**The Debye temperature, elastic constant C44 and elastic constant C11 of crystals that contain potassium as calculated**

Listed here are the Debye temperature, elastic constant C44 and elastic constant C11 of 8 crystals that contain potassium, each value calculated with PET-OMat-S in UPET.

| crystal | elastic Debye temperature (K) | C44 (GPa) | C11 (GPa) |
|---|---|---|---|
| KZnF3 (cubic perovskite) | 402 | 30.5 | 118 |
| KMnF3 (cubic perovskite) | 394 | 23.2 | 111 |
| RbKCu2F6 (Fm-3m) | 373 | 34.2 | 109 |
| KVSe2 (R3m) | 215 | 24.6 | 53 |
| KGeI3 (cubic perovskite) | 158 | 8.2 | 42 |
| K3Fe2Cl7 (I4/mmm) | 227 | 9.3 | 35 |
| K4BeAsP (R3m) | 212 | 4.7 | 30 |
| KH (rock salt) | 310 | 10.0 | 28 |

- The Debye temperature of KZnF3, 402 K, is the highest in the table, and that of KGeI3, 158 K, is the lowest.
- Crystals with a higher elastic constant C44 mostly have a higher Debye temperature as well.
- I note KVSe2 and KH as one departure from the rule. The elastic constant C44 of KVSe2 (24.6 GPa) is higher than that of KH (10.0 GPa), and still its Debye temperature, 215 K, is lower than 310 K.
- The 3 crystals that contain fluorine have a mean Debye temperature of 390 K, the others one of 224 K.